Calculations with PBEsol in the unnamed plane-wave code gave the substitution energy and maximum atomic spin moment of 11 phosphorus-doped crystals. These values are collected in the table.

| crystal | crystal structure | defect | substitution energy (eV) | max. spin moment of an atom (μB) |
|---|---|---|---|---|
| Sr2TiO4 | I4/mmm | P-doped, cell of 35 atoms | 8.2 | 0.28 |
| Al2O3 | R-3c | P-doped, cell of 40 atoms | 10.2 | 0.29 |
| BaGeB2O6 | R-3 | P-doped, cell of 40 atoms | 6.7 | 0.29 |
| MgAl2O4 | Cmcm | P-doped, cell of 70 atoms | 9.4 | 0.38 |
| BaAl2O4 | P6_322 | P-doped, cell of 42 atoms | 6.9 | 0.40 |
| ZnTe | wurtzite | P-doped, cell of 36 atoms | 1.0 | 0.41 |
| V2O5 | Pmmn | P-doped, cell of 28 atoms | 2.4 | 0.88 |
| Mg2VO4 | spinel | P-doped, cell of 28 atoms | 5.7 | 0.96 |
| Cr2O3 | R-3c | P-doped, cell of 40 atoms | 6.1 | 2.18 |
| NaCrS2 | R-3m | P-doped, cell of 28 atoms | 2.0 | 2.65 |
| MnCdSe2 | Cm | P-doped, cell of 32 atoms | 1.6 | 4.01 |

The maximum atomic spin moment tends to fall as the substitution energy rises. It is mostly smaller where the substitution energy is higher. P-doped Cr2O3 and P-doped ZnTe break the tendency. With 6.1 eV, the substitution energy of P-doped Cr2O3 is higher than the 1.0 eV of P-doped ZnTe. Its maximum atomic spin moment, 2.18 μB, is larger than the 0.41 μB of P-doped ZnTe. Split the table in two. The 8 crystals that contain oxygen average 7.0 eV in substitution energy. The others average 1.5 eV.

The defects considered are neutral. Energies use the pure elements as the source and sink of atoms.